Values of maximum shift of a host atom and outward shift of the neighbours obtained for oxygen vacancies

The following table contains the maximum shift of a host atom and outward shift of the neighbours of 9 oxygen vacancies. These values were obtained by calculation with PBE, run in VASP 6.6.1.

```
crystal	crystal structure	defect	max. shift of a host atom (Å)	mean outward shift of neighbours (Å)
Zn4CdO5	Cm	O vacancy (site 3 of 5), cell of 29 atoms	0.359	-0.17
MgZnO2	Pmc2_1	O vacancy (site 1 of 2), cell of 31 atoms	0.291	-0.11
InGaZnO4	R3m	O vacancy (next to 3 In and 1 Zn), cell of 27 atoms	0.253	-0.09
ZrHf3O8	Amm2	O vacancy (site 5 of 6), cell of 23 atoms	0.087	-0.07
AlGaO3	Cm	O vacancy (site 2 of 6), cell of 29 atoms	0.146	-0.03
AlGaIn2O6	R3	O vacancy (site 1 of 2), cell of 39 atoms	0.409	-0.03
ZrHfTi2O8	I-4m2	O vacancy (site 2 of 2), cell of 35 atoms	0.208	-0.02
TaAlO4	I4_1md	O vacancy (next to 2 Al and 1 Ta), cell of 35 atoms	0.263	0.24
ZnBeO2	I-42d	O vacancy, cell of 31 atoms	0.328	0.28
```

No crystal in the table exceeded the O vacancy in ZnBeO2 in outward shift of the neighbours (0.28 Å), and none fell below the O vacancy in Zn4CdO5 (−0.17 Å). Within this table, the outward shift of the neighbours showed no consistent dependence on the maximum shift of a host atom.